Below we give the band gaps for 11 crystals of space group Imma, as calculated with PBE0@PBE in GPAW 26.7.0. Before these calculations, each structure was relaxed with PBE. Unlike the other columns, the mean atomic mass needs no calculation. The formula gives it.

| crystal | mean atomic mass (u) | band gap (eV) |
|---|---|---|
| SrSnSe2 | 91.07 | 1.31 |
| SrPbO3 | 68.56 | 1.55 |
| HfSnS4 | 70.91 | 1.69 |
| Zr2SnN4 | 51.03 | 3.11 |
| Hf2SnN4 | 75.96 | 3.22 |
| AlInO3 | 37.96 | 3.88 |
| SrZrO3 | 45.37 | 6.15 |
| LaAlO3 | 42.78 | 6.29 |
| SrHfO3 | 62.82 | 6.49 |
| YAlO3 | 32.78 | 6.98 |
| MgAl2O4 | 20.32 | 7.05 |

Start with the extremes. MgAl2O4 has the largest band gap in the table, at 7.05 eV. SrSnSe2 has the smallest, at 1.31 eV. Now compare band gap and mean atomic mass. Crystals with a larger band gap mostly have a lower mean atomic mass. This is a tendency, not a strict rule. Here is a case that breaks the rule. SrHfO3 has a band gap of 6.49 eV, AlInO3 one of 3.88 eV. So the band gap is larger for SrHfO3. Its mean atomic mass is 62.82 u, though, and that is higher than 37.96 u for AlInO3. The mean band gap is 5.48 eV for the 7 crystals that contain oxygen. It is 2.33 eV for the others in the table.